### Values of elastic constant C13 and density obtained for crystals that contain selenium

Calculations with SevenNet-l3i5 in SevenNet gave the elastic constant C13 and density of 14 crystals that contain selenium, which are collected in the table below.

\begin{tabular}{lrrr}
\hline
crystal & structure & C13 (GPa) & density (g/cm³) \\
\hline
CdPbSeS & R3m & 32 & 7.056 \\
Mg2Cu2SeS3 & P3m1 & 46 & 3.446 \\
MgZnSe2 & P6\_3mc & 32 & 4.050 \\
In2BiSe4 & P4/nnc & 8 & 5.528 \\
MnCrSe2 & P4/mmm & 15 & 5.767 \\
Mg2Mn2Te3Se & P3m1 & 30 & 5.199 \\
CoPtSeO & R3m & 75 & 10.184 \\
MgHg2Te2Se & I-4m2 & 31 & 6.164 \\
Zn2Cd2Te3Se & R3m & 26 & 5.428 \\
InTlSeS & R3m & 30 & 6.779 \\
YSbTeSe & R3m & 37 & 5.881 \\
YBiTeSe & R3m & 32 & 6.878 \\
Mo4SeS7 & R3m & 60 & 5.026 \\
ZnCd2Se2S & I-4m2 & 44 & 5.010 \\
\hline
\end{tabular}

The elastic constant C13 and the density did not appear to be related in any clear way for these crystals. The density ranged from 3.446 g/cm³ for Mg2Cu2SeS3 to 10.184 g/cm³ for CoPtSeO.